The table lists 14 films that contain gallium. For each, it gives the minimum direct gap and electron affinity. All values were calculated with HSE06@PBE in GPAW 26.7.0. The crystal structures were relaxed beforehand with LDA.

```
crystal,crystal structure,film,minimum direct gap (eV),electron affinity (eV)
Ga2AsP(11-20),R3m,5.8 Å,1.10,4.731
Ga2InAs3(100),Imm2,6.1 Å,1.31,4.494
AlGa2P3(11-20),P3m1,5.7 Å,1.32,4.882
GaTlSe2(100),I4/mcm,7.8 Å,1.47,4.787
GaIn2AsP2(010),Imm2,18.3 Å,1.60,3.733
Ga3AlAs4(010),Cm,9.9 Å,2.20,3.647
GaP(10-10),wurtzite,9.9 Å,2.23,3.527
Al2GaP3(11-20),P3m1,7.7 Å,2.27,4.067
Y2Ga5In3N10(11-20),–,"8 Å, Y at the surface",2.30,2.116
GaAlAs2(010),Cm,7.9 Å,2.34,3.510
Al2GaInO6(10-10),P-3m1,5.4 Å,3.44,4.042
GaInO3(0001),R-3,18.6 Å,3.47,3.888
Al3GaO6(0001),–,"9 Å, Ga at the surface",5.69,1.818
GaPO4(110),C222_1,9.7 Å,6.01,3.444
```

Among these crystals, GaPO4(110) has the largest minimum direct gap. Ga2AsP(11-20) has the smallest one. There is an inverse trend here. Where the minimum direct gap is larger, the electron affinity is mostly smaller. Al2GaInO6(10-10) and GaP(10-10) break this trend. Al2GaInO6(10-10) has the larger minimum direct gap of the two, 3.44 eV against 2.23 eV. Yet its electron affinity is larger: 4.042 eV against 3.527 eV. Split the table into two groups. The 4 crystals that contain oxygen have a mean minimum direct gap of 4.65 eV. The rest average 1.81 eV. Y2Ga5In3N10(11-20) and GaAlAs2(010) are close in minimum direct gap, with 2.30 eV and 2.34 eV. They differ clearly in electron affinity. The values are 2.116 eV and 3.510 eV.